The table below gives the volume per atom, product of resistivity and mean free path and phonon-limited resistivity at 300 K of 7 crystals of space group R-3m that contain indium, all calculated with PBEsol in the unnamed code.

| crystal | volume per atom (Å³) | resistivity × mean free path (×10⁻¹⁶ Ω m²) | resistivity from phonons at 300 K (μΩ cm) |
|---|---|---|---|
| In2AsP | 21.4 | 9.75 | 28.11 |
| InAg2 | 18.7 | 8.67 | 6.26 |
| Li3In2 | 18.4 | 16.83 | 11.45 |
| GaInP2 | 18.4 | 8.76 | 35.05 |
| AlInP2 | 18.1 | 11.82 | 47.39 |
| Hf2InC | 17.2 | 19.83 | 12.31 |
| Mg2InN | 16.8 | 17.96 | 28.97 |

In2AsP has the largest volume per atom in the table, at 21.4 Å³, and Mg2InN the smallest, at 16.8 Å³. There is a general tendency for the product of resistivity and mean free path to be smaller where the volume per atom is larger. In2AsP goes against this: its volume per atom is larger than that of InAg2 (21.4 Å³ against 18.7 Å³), yet its product of resistivity and mean free path is larger (9.75 ×10⁻¹⁶ Ω m² against 8.67 ×10⁻¹⁶ Ω m²). Averaged over the 3 crystals that contain phosphorus, the volume per atom is 19.3 Å³. For the others it is 17.8 Å³.